# Results for crystals of four elements: minimum direct gap and effective electron mass

Using VASP 6.6.1 at the TM level, I obtained the minimum direct gap and effective electron mass of 6 crystals of four elements, as listed below. All structures were first relaxed with r2SCAN, and I used them as they were. The mean atomic mass is not a result of my calculations. It follows directly from the formula.

| crystal | structure | minimum direct gap (eV) | mean atomic mass (u) | electron mass (mₑ) |
|---|---|---|---|---|
| InCuSi2O6 | R3 | 0.586 | 33.05 | 0.353 |
| In2CdGeP4 | I-42m | 0.937 | 67.32 | 0.079 |
| Hf2InCuO6 | R3 | 1.256 | 63.13 | 0.450 |
| Sr2ZrPbO6 | I4/m | 2.673 | 56.97 | 0.402 |
| LaMg2TaO6 | C2/m | 3.145 | 46.45 | 0.556 |
| Ca2LaTaO6 | C2/m | 3.642 | 49.60 | 0.749 |

In most cases, the crystal with the larger minimum direct gap also has the larger effective electron mass. Not every pair follows this. For In2CdGeP4 the minimum direct gap is 0.937 eV and for InCuSi2O6 it is 0.586 eV, so In2CdGeP4 has the larger minimum direct gap, yet the effective electron mass of In2CdGeP4, 0.079 mₑ, is smaller than that of InCuSi2O6, 0.353 mₑ. The minimum direct gap ranges from 0.586 eV for InCuSi2O6 up to 3.642 eV for Ca2LaTaO6.